### Computed minimum direct gap and energy above the bulk for single layers

For 18 single layers, we calculated the minimum direct gap and energy above the bulk with rev-vdW-DF2, using VASP, and the results are collected in the table below.

\begin{tabular}{lrr}
\hline
crystal & minimum direct gap (eV) & energy above the bulk (J/m²) \\
\hline
WMoTe3S & 1.1 & 0.36 \\
PtSe2 & 1.5 & 0.42 \\
SnBi2Te2Se2 & 0.4 & 0.47 \\
BeCl2 & 6.3 & 0.26 \\
ZrSn2Se3S3 & 0.7 & 0.28 \\
Mo2Te3S & 1.2 & 0.36 \\
As2S3 & 2.2 & 0.35 \\
LuTlPI & 2.7 & 0.24 \\
WMoTeS3 & 1.7 & 0.37 \\
AgNO2 & 1.8 & 0.44 \\
GaIn3Se4 & 1.6 & 0.26 \\
PtO2 & 2.1 & 0.37 \\
AlB5N6 & 3.2 & 0.49 \\
Pb4TeSe2S & 1.2 & 0.43 \\
P & 2.2 & 0.31 \\
Sc2TeSe2 & 1.0 & 0.32 \\
NbRhTe2Se2 & 0.4 & 0.36 \\
AlInTeSe & 2.0 & 0.26 \\
\hline
\end{tabular}

Of all the entries, AlB5N6 reaches the highest energy above the bulk, 0.49 J/m², whereas LuTlPI shows the lowest, 0.24 J/m². Sorting the crystals by energy above the bulk brings no visible order to their minimum direct gap.